## Comparing band gaps in crystals of space group Cm

The table below collects the band gaps for 11 crystals of space group Cm, computed with HSE06@PBE in GPAW. Before any of these calculations, the crystal structures had been relaxed with PBEsol, which is another method. Unlike the other columns, the mean atomic mass follows from the formula alone.

| crystal | band gap (eV) | mean atomic mass (u) |
|---|---|---|
| AlGa2B3N6 | 4.286 | 24 |
| Al2Ga3BN6 | 4.384 | 30 |
| LaP3O8 | 6.742 | 30 |
| Mg2ZrGeN4 | 1.097 | 34 |
| Al3BiO6 | 1.350 | 39 |
| Zn4CdO5 | 1.985 | 45 |
| Zn4Be2Te3Se3 | 2.279 | 75 |
| GaIn5As3P3 | 0.832 | 80 |
| Cd5HgSe3S3 | 1.370 | 91 |
| Zn3CdHg2Se6 | 1.077 | 99 |
| MgZn3Hg2Te6 | 1.234 | 116 |

Broadly, crystals with a higher mean atomic mass have a smaller band gap, though not every pair follows this. Take Zn4Be2Te3Se3 and Mg2ZrGeN4, though. The mean atomic mass of Zn4Be2Te3Se3 is higher, 75 u to 34 u, but its band gap, at 2.279 eV, is larger than the 1.097 eV of Mg2ZrGeN4. Of all the crystals here, LaP3O8 gives the largest band gap, 6.742 eV, and GaIn5As3P3 the smallest band gap, 0.832 eV.